# Films that contain nitrogen: work function, surface energy and density of states near the Fermi level

None of the values below were measured. The work function, surface energy and density of states near the Fermi level of these 13 films that contain nitrogen were calculated with PBEsol in the unnamed plane-wave code.

```
crystal	crystal structure	film	work function (eV)	surface energy (J/m²)	DOS within 0.2 eV of the Fermi level (states/eV per atom)
Re3N(11-20)	P-6m2	4.2 Å	4.61	3.990	1.088
Ta2N(11-20)	P-31m	7.9 Å	3.92	3.482	0.555
MgMnMo2N4(11-20)	P-3m1	4.3 Å	4.12	2.975	0.566
Cr2N(10-10)	P-31m	16.3 Å	4.41	2.878	0.973
TaMo3N4(010)	C2/m	7.2 Å	4.06	2.761	0.557
Th2CoN3(100)	Immm	5.3 Å	3.70	2.454	0.664
MoN(10-10)	P6_3/mmc	12.3 Å	4.87	2.327	0.522
V2N3(10-10)	P-3m1	4.8 Å	3.89	2.271	0.366
TiMoN2(10-10)	P-3m1	4.9 Å	4.39	2.128	0.516
Ta4N5(001)	I4/m	8.5 Å	3.11	1.754	0.356
MgSc2N(11-20)	P6_3/mmc	6.4 Å	3.12	1.414	1.002
ZrTi2N2O(110)	I4mm	10.9 Å	2.46	1.196	0.422
BaN2(010)	C2/c	6.5 Å	1.97	0.616	0.528
```

Where the work function is larger, the surface energy is mostly higher too. MoN(10-10) and Ta2N(11-20) go against this tendency. MoN(10-10) has the larger work function (4.87 eV against 3.92 eV), yet its surface energy is lower than that of Ta2N(11-20): 2.327 J/m² compared with 3.482 J/m².

The 4 crystals that contain molybdenum have a mean work function of 4.36 eV, the others one of 3.47 eV. MoN(10-10) tops the list for work function with 4.87 eV, while BaN2(010) comes last with 1.97 eV.